**Computed shear modulus, elastic constant C44 and elastic constant C11 of some crystals of space group P312**

For 8 crystals of space group P312, the following table gives the shear modulus, elastic constant C44 and elastic constant C11. All values were calculated with PET-MAD-S 1.6, using UPET 0.3.1.

| crystal | shear modulus (GPa) | C44 (GPa) | C11 (GPa) |
|---|---|---|---|
| V6CN2 | 126.67 | 141.7 | 412 |
| Ta4CN | 125.59 | 157.2 | 395 |
| Al10WMo | 88.42 | 93.2 | 236 |
| BaMoGeO6 | 37.33 | 31.7 | 217 |
| LiZnAlF6 | 49.94 | 53.8 | 166 |
| BaGaAgF6 | 10.43 | 24.9 | 78 |
| NaCaLaCl6 | 11.64 | 17.6 | 40 |
| NaCaLaBr6 | 10.99 | 15.2 | 36 |

The elastic constant C44 ranges from 15.2 GPa for NaCaLaBr6 to 157.2 GPa for Ta4CN. On the whole, the elastic constant C44 is higher where the elastic constant C11 is higher, though the tendency is not without exceptions. Compare V6CN2 with Ta4CN. The elastic constant C11 of V6CN2 is 412 GPa, that of Ta4CN 395 GPa, and yet the elastic constant C44 of V6CN2 (141.7 GPa) is lower than that of Ta4CN (157.2 GPa).

Whether all of these crystals can be made is not something calculations of this sort can settle. Some of them exist only on paper.